### Computed volume per atom and band gap of crystals of four elements

We calculate the volume per atom and band gap of 15 crystals of four elements with r2SCAN, using VASP 6.6.1, and collect the results below. Unlike the other columns, the mean atomic mass follows from the formula rather than from the calculations.

| crystal | volume per atom (Å³) | band gap (eV) | mean atomic mass (u) |
|---|---|---|---|
| Li2La2Si3O10 (I4/mmm) | 10.345 | 3.24 | 31.53 |
| Zr2HfSiO8 (Immm) | 11.419 | 3.06 | 43.08 |
| ZrGe2SnO6 (Fm-3m) | 13.396 | 1.90 | 45.12 |
| Hf2NbAlO8 (I-4) | 10.427 | 3.44 | 50.41 |
| Sr3HfSn2O9 (Cmmm) | 13.578 | 3.37 | 54.85 |
| Si3Ge2PbC2 (Amm2) | 17.152 | 0.00 | 57.59 |
| WMoSO3 (Amm2) | 12.746 | 0.00 | 59.97 |
| Ba3Zr2HfO9 (Cmmm) | 14.734 | 3.83 | 61.13 |
| AlCuTeS (P-4) | 22.596 | 1.63 | 62.55 |
| Al3InSb2P2 (R3m) | 26.113 | 0.86 | 62.65 |
| BaCuAgO2 (C2/c) | 17.476 | 2.14 | 68.15 |
| TaVSi2As2 (P4mm) | 15.194 | 0.00 | 72.98 |
| Ba2PbBiO6 (C2/m) | 16.236 | 0.00 | 78.68 |
| TaNbAsN (Cm) | 14.027 | 0.00 | 90.70 |
| MgGe2SnSb4 (Cm) | 26.645 | 0.00 | 96.91 |

The volume per atom ranges from 10.345 Å³ for Li2La2Si3O10 up to 26.645 Å³ for MgGe2SnSb4. Crystals with a higher mean atomic mass mostly have a larger volume per atom as well.

One exception is TaNbAsN compared with AlCuTeS. Its mean atomic mass is higher (90.70 u against 62.55 u), while its volume per atom is smaller (14.027 Å³ against 22.596 Å³). The 9 crystals that contain oxygen have a mean volume per atom of 13.373 Å³, the others 20.288 Å³.

These calculations do not establish that every crystal here can be made. Some exist only on paper.